For 7 crystals of space group R3c, band gap and effective hole mass were calculated with r2SCAN in VASP 6.6.1, and the table gives the results. Before these calculations, all structures had been relaxed with PBE. Mean atomic mass needs no calculation and is derived from the formula.

```
crystal,band gap (eV),hole mass (mₑ),mean atomic mass (u)
CrGaO3,2.4,2.952,33.9
YGaO3,4.1,2.721,41.3
ScAlO3,5.3,1.112,24.0
AlGaO3,4.3,1.500,28.9
MgSiO3,5.9,1.797,20.1
LiNbO3,3.9,1.941,29.6
ScInO3,3.3,1.964,41.6
```

Where the effective hole mass is larger, the band gap is mostly smaller. The tendency fails for YGaO3 and LiNbO3: effective hole mass 2.721 mₑ against 1.941 mₑ, band gap 4.1 eV against 3.9 eV. The crystal with the larger effective hole mass, YGaO3, has the larger band gap. Of all entries, CrGaO3 has the largest effective hole mass (2.952 mₑ) and ScAlO3 the smallest (1.112 mₑ). For the 3 crystals that contain gallium, the effective hole mass averages 2.391 mₑ. The remaining crystals average 1.704 mₑ.